### Debye temperature, volume per atom and shear modulus of crystals of space group R-3c that contain oxygen

In the table, 7 crystals of space group R-3c that contain oxygen are given with their Debye temperature, volume per atom and shear modulus, which were obtained from r2SCAN calculations in VASP.

| crystal | elastic Debye temperature (K) | volume per atom (Å³) | shear modulus (GPa) |
|---|---|---|---|
| SO3 | 1204 | 7.7 | 231.07 |
| Al2O3 | 1050 | 8.5 | 168.37 |
| CdSiO3 | 691 | 9.2 | 129.21 |
| SeO3 | 790 | 9.5 | 146.02 |
| TeO3 | 621 | 11.5 | 117.32 |
| WO3 | 426 | 13.1 | 70.78 |
| La2O3 | 335 | 17.6 | 41.91 |

When the crystals are compared by volume per atom, those with the larger values are mostly found to have a lower shear modulus. An exception is found for SeO3 and CdSiO3: the volume per atom of SeO3 is larger (9.5 Å³ against 9.2 Å³), yet its shear modulus is higher (146.02 GPa against 129.21 GPa). Down the group, the volume per atom is found to increase at each step (SO3 7.7 Å³, SeO3 9.5 Å³, TeO3 11.5 Å³). For La2O3, a volume per atom of 17.6 Å³ is calculated, which is the largest in the table. The smallest volume per atom is that of SO3, 7.7 Å³.